Calculations with SevenNet-0 in SevenNet give the maximum zone-centre phonon frequency without LO shift and volume per atom of the 9 crystals that contain phosphorus shown in the table. The mean atomic mass column is derived from the formula of each crystal, not calculated.

\begin{tabular}{lrrrr}
\hline
crystal & structure & mean atomic mass (u) & max. phonon at Γ, no LO shift (cm⁻¹) & volume per atom (Å³) \\
\hline
Ba3P & P6\_3/mcm & 110.74 & 277 & 61.0 \\
MgRuBiP & R3m & 91.33 & 346 & 22.5 \\
In3AsPN & Imm2 & 77.39 & 367 & 23.5 \\
K3Ag3P2 & Pmmm & 62.86 & 415 & 36.2 \\
Sc8P3I3 & C2/m & 59.52 & 310 & 24.2 \\
FeNi2MoP2 & Amm2 & 55.19 & 384 & 11.8 \\
ZrCoP2 & P4/nmm & 53.03 & 373 & 14.5 \\
Al4SbAsP2 & Pmm2 & 45.82 & 383 & 23.3 \\
BPO4 & I-4 & 17.63 & 1089 & 11.0 \\
\hline
\end{tabular}

The maximum zone-centre phonon frequency without LO shift is highest for BPO4 and lowest for Ba3P, at 1089 cm⁻¹ and 277 cm⁻¹ respectively. Crystals with a higher mean atomic mass tend to have a lower maximum zone-centre phonon frequency without LO shift.

An exception: K3Ag3P2 has a higher mean atomic mass than ZrCoP2 (62.86 u and 53.03 u), but the maximum zone-centre phonon frequency without LO shift of K3Ag3P2, 415 cm⁻¹, is higher than that of ZrCoP2, 373 cm⁻¹. The tendency fails for In3AsPN and Sc8P3I3 too. Although the mean atomic mass of In3AsPN, 77.39 u, is higher than that of Sc8P3I3, 59.52 u, the maximum zone-centre phonon frequency without LO shift of In3AsPN, 367 cm⁻¹, is higher than that of Sc8P3I3, 310 cm⁻¹.